# Work function and density of states near the Fermi level for a set of films that contain nitrogen

Here we present work function and density of states near the Fermi level for 12 films that contain nitrogen, all calculated with LDA in VASP 6.6.1. All structures had been relaxed with PBE before these calculations.

| crystal | crystal structure | film | work function (eV) | DOS within 0.2 eV of the Fermi level (states/eV per atom) |
|---|---|---|---|---|
| RuMoN2(100) | Pnnm | 4.9 Å | 5.22 | 0.72 |
| WN(11-20) | – | 7 Å, W at the surface | 4.83 | 0.65 |
| TaN(11-20) | – | 7 Å, Ta at the surface | 4.67 | 0.55 |
| W3Mo2N5(11-20) | – | 7 Å, Mo at the surface | 4.58 | 0.57 |
| TaMoN2(10-10) | P-3m1 | 10.0 Å | 4.55 | 0.42 |
| TiMoN2(10-10) | P-3m1 | 9.9 Å | 4.54 | 0.45 |
| TiSiN2(11-20) | R-3m | 4.2 Å | 4.28 | 0.55 |
| Ti3CN2(10-10) | P-3m1 | 10.5 Å | 4.11 | 0.42 |
| Zr2HfN3(10-10) | P-3m1 | 11.2 Å | 4.05 | 0.38 |
| HfN(10-10) | NiAs type | 8.2 Å | 3.96 | 0.36 |
| NbN(10-10) | – | 8 Å, Nb at the surface | 3.84 | 0.49 |
| ZrTi2N3(001) | Immm | 9.3 Å | 3.75 | 0.37 |

RuMoN2(100) shows the largest work function in the table, at 5.22 eV, while ZrTi2N3(001) shows the smallest, at 3.75 eV. Crystals with a larger work function tend to have a higher density of states near the Fermi level as well. TaMoN2(10-10) and NbN(10-10) go against this trend: TaMoN2(10-10) has the larger work function of the two (4.55 eV against 3.84 eV), yet its density of states near the Fermi level is lower (0.42 states/eV per atom against 0.49 states/eV per atom).